Calculated outward shift of the neighbours, maximum shift of a host atom and gap between filled and empty levels for point defects in crystals that contain selenium

Below you'll find outward shift of the neighbours, maximum shift of a host atom and gap between filled and empty levels of 17 point defects in crystals that contain selenium, as calculated with r2SCAN in VASP.

| crystal | crystal structure | defect | mean outward shift of neighbours (Å) | max. shift of a host atom (Å) | gap between filled and empty levels (eV) |
|---|---|---|---|---|---|
| GaSe | – | Ga vacancy, sheet, cell of 35 atoms | -0.603 | 1.180 | 0.000 |
| CdSe2 | Pa-3 | Cd vacancy, cell of 23 atoms | -0.040 | 0.069 | 0.000 |
| Hg2SeS | P3m1 | S-on-Se antisite, cell of 36 atoms | -0.086 | 0.118 | 0.000 |
| Pb3TeSe2 | P2/m | Se vacancy (site 3 of 3), cell of 23 atoms | -0.100 | 0.116 | 0.000 |
| Ge4SnTe3Se2 | Cm | Ge-on-Se antisite (site 2 of 2), cell of 30 atoms | -0.153 | 0.238 | 0.000 |
| Pb4Te2SeS | Pmm2 | Pb vacancy (site 3 of 4), cell of 31 atoms | -0.008 | 0.136 | 0.000 |
| MgPb2Se2S | P-3m1 | Pb-on-Mg antisite, cell of 24 atoms | 0.162 | 0.162 | 0.505 |
| Sb4Te3Se3 | C2/m | Te vacancy (3-fold site), cell of 29 atoms | -0.180 | 0.712 | 0.608 |
| Cd4Te2SeS | R3m | Se vacancy, cell of 31 atoms | -0.242 | 0.953 | 0.686 |
| Mg3Cd3Te5Se | P3m1 | Cd-on-Mg antisite (site 1 of 3), cell of 36 atoms | 0.043 | 0.057 | 1.181 |
| ZnCd5Te3Se3 | Cm | Se vacancy (site 2 of 3), cell of 35 atoms | -0.246 | 0.806 | 1.209 |
| Zn5HgSe6 | Pm | Se vacancy (site 2 of 6), cell of 23 atoms | -0.205 | 0.801 | 1.216 |
| Zn4Te3Se | Amm2 | Te vacancy (site 2 of 2), cell of 31 atoms | -0.203 | 1.267 | 1.222 |
| Sn3Se2S4 | – | Se-on-Sn antisite (next to 5 S and 1 Se), sheet, cell of 27 atoms | -0.025 | 0.031 | 1.450 |
| Mg2SeS | R3m | S vacancy (site 1 of 2), cell of 31 atoms | -0.143 | 0.314 | 1.808 |
| Zn3SeS2 | P3m1 | Se vacancy (site 1 of 2), cell of 35 atoms | -0.325 | 0.532 | 1.950 |
| Zn2SeS | R3m | Se-on-S antisite (site 2 of 2), cell of 32 atoms | 0.078 | 0.104 | 2.023 |

For these crystals, knowing the maximum shift of a host atom tells you little about the gap between filled and empty levels.